In the table, 12 point defects in crystals that contain silicon are listed together with their maximum shift of a host atom and outward shift of the neighbours, obtained from PBEsol calculations performed in GPAW.

```
crystal   crystal structure                                                             defect  max. shift of a host atom (Å)  mean outward shift of neighbours (Å)
Si2GeSn               P-4m2                                Ge-on-Si antisite, cell of 32 atoms                           0.04                                   0.0
SiGe7                 P-43m                        Ge vacancy (next to 4 Ge), cell of 31 atoms                           0.43                                  -0.4
Ta2NbSi6               C222  Ta-on-Si antisite (next to 3 Nb, 9 Si and 2 Ta), cell of 36 atoms                           0.11                                   0.0
WMoSi3Ge               P4mm                                Ge-on-Mo antisite, cell of 24 atoms                           0.08                                   0.1
Si2Ge                  P3m1                        Ge vacancy (next to 4 Ge), cell of 47 atoms                           0.41                                  -0.4
TiSiGe                 Fdd2                                       Ti vacancy, cell of 35 atoms                           0.14                                   0.0
Si3Ge5                 P3m1                  Ge-on-Si antisite (site 2 of 3), cell of 32 atoms                           0.04                                   0.0
SiGe15                 P3m1                 Si-on-Ge antisite (site 4 of 15), cell of 48 atoms                           0.04                                   0.0
SiGe                     Pm                         Si vacancy (site 3 of 4), cell of 31 atoms                           2.02                                  -0.5
Si                     C2/m                         Si vacancy (site 4 of 4), cell of 31 atoms                           2.00                                  -0.5
Ge2SiN4                Imma                N vacancy (next to 2 Ge and 2 Si), cell of 27 atoms                           0.13                                   0.0
Si3Ge                 P-4m2                 Ge-on-Si antisite (next to 4 Si), cell of 32 atoms                           0.04                                   0.0
```

In general, the outward shift of the neighbours is smaller where the maximum shift of a host atom is larger. Compare the Ge-on-Mo antisite in WMoSi3Ge and the Ge-on-Si antisite in Si2GeSn: the maximum shift of a host atom is larger for the Ge-on-Mo antisite in WMoSi3Ge (0.08 Å against 0.04 Å), whereas the outward shift of the neighbours of the Ge-on-Mo antisite in WMoSi3Ge is larger (0.1 Å against 0.0 Å). This does not follow the tendency.